Computed values of effective hole mass and formation energy for crystals that contain silicon

The table below lists the effective hole mass and formation energy of 6 crystals that contain silicon, as calculated with PBEsol in CP2K 2026.2. The mean atomic mass is included for reference. It is fixed by the formula and does not come from the calculations.

| crystal | mean atomic mass (u) | hole mass (mₑ) | formation energy (eV/atom) |
|---|---|---|---|
| TiSi2GeO8 (Imm2) | 25.4 | 1.5 | -2.507 |
| Ti3Pt3SiGe2 (C222) | 100.2 | 0.7 | -0.935 |
| YTaSiGeO8 (I-4m2) | 41.5 | 2.3 | -2.712 |
| SiGeO4 (P2_12_12) | 27.5 | 1.0 | -2.127 |
| LaNbSiGeO8 (I-4m2) | 38.4 | 1.2 | -2.501 |
| YTaSi2O8 (I-4m2) | 37.8 | 2.3 | -3.033 |

The highest formation energy in the table is found for Ti3Pt3SiGe2, at -0.935 eV/atom, and the lowest formation energy for YTaSi2O8, at -3.033 eV/atom. A tendency can be seen in the table: where the formation energy is higher, the effective hole mass is usually smaller.